Calculation record: elastic constant C12, elastic constant C13 and elastic constant C33 of crystals of three elements

The table lists the calculated elastic constant C12, elastic constant C13 and elastic constant C33 of 7 crystals of three elements. All values were obtained with MACE-MPA-0 in MACE.

| crystal | C12 (GPa) | C13 (GPa) | C33 (GPa) |
|---|---|---|---|
| TaNb5C6 (P-6) | 216.39 | 195.6 | 503.1 |
| V5CN4 (R-3m) | 237.24 | 232.6 | 385.8 |
| NbAlC2 (P4/mmm) | 161.20 | 135.4 | 374.4 |
| MnFe3N (P4/mmm) | 125.22 | 126.4 | 353.4 |
| Fe3Mo3Sn2 (R-3m) | 148.91 | 143.0 | 288.6 |
| Ni6Sn2B (P-62m) | 141.85 | 120.8 | 166.7 |
| Mg3Te2S (I-4m2) | 23.69 | 35.2 | 54.9 |

The elastic constant C12 and the elastic constant C13 tend to rise together: where the elastic constant C12 is higher, the elastic constant C13 is mostly higher as well. The tendency does not hold for NbAlC2 compared with Fe3Mo3Sn2. Although the elastic constant C12 of NbAlC2 is higher, at 161.20 GPa against 148.91 GPa, its elastic constant C13 of 135.4 GPa is lower than the 143.0 GPa of Fe3Mo3Sn2. The elastic constant C12 is highest for V5CN4, at 237.24 GPa, and lowest for Mg3Te2S, at 23.69 GPa.